# Calculated minimum direct gaps for crystals of three elements

The rows hold 12 crystals of three elements. Their minimum direct gaps are calculated values, obtained with mBJ in VASP 6.6.1. PBEsol was used for the relaxation that preceded these calculations. The mean atomic masses need no calculation. The formulas fix them.

```
crystal                minimum direct gap (eV)  mean atomic mass (u)
MgSiN2 (P3m1)                             2.43                  20.1
Al3As2P (P3m1)                            2.95                  43.6
ZnCo2S4 (spinel)                          2.09                  44.5
Ge2SnN4 (R3m)                             2.12                  45.7
AlIn2N3 (P-3m1)                           2.19                  49.8
MgHf2O5 (Cmcm)                            6.76                  57.7
HfSnO4 (Pmn2_1)                           3.81                  60.2
Na2PtS2 (Immm)                            2.37                  61.0
CsYO2 (P6_3/mmc)                          4.01                  63.5
Zn3HgS4 (Cm)                              2.47                  65.6
Cd4TeS3 (Cm)                              1.73                  84.2
ZrPtGe (half-Heusler)                     2.00                 119.6
```

Minimum direct gap and mean atomic mass show no clear relation in this table. The 3 crystals that contain oxygen have a mean minimum direct gap of 4.86 eV. The others average 2.26 eV.